For 7 single layers, the band gap, electron affinity and ionisation energy given here were calculated with TPSS, using VASP 6.6.1. Structural relaxation had been done earlier, with PBE.

| crystal | band gap (eV) | electron affinity (eV) | ionisation energy (eV) |
|---|---|---|---|
| HfS2 | 1.373 | 5.1 | 6.49 |
| Zr2Hf2Se5S3 | 0.739 | 5.1 | 5.88 |
| Hf2SeS3 | 0.999 | 5.1 | 6.13 |
| GeO | 3.171 | 2.5 | 5.71 |
| Zr2Hf2Se3S5 | 0.854 | 5.2 | 6.08 |
| Ga2SeS | 2.169 | 3.9 | 6.06 |
| MgCdCl4 | 4.454 | 3.6 | 8.05 |

Zr2Hf2Se3S5 shows the largest electron affinity in the table (5.2 eV), while the smallest belongs to GeO (2.5 eV). Crystals with a larger band gap mostly have a smaller electron affinity. Zr2Hf2Se3S5 goes against this trend. Its band gap is larger than that of Zr2Hf2Se5S3, 0.854 eV against 0.739 eV. Yet its electron affinity is larger, 5.2 eV against 5.1 eV. Among the 4 crystals that contain hafnium, the electron affinity averages 5.1 eV, while the others average 3.3 eV.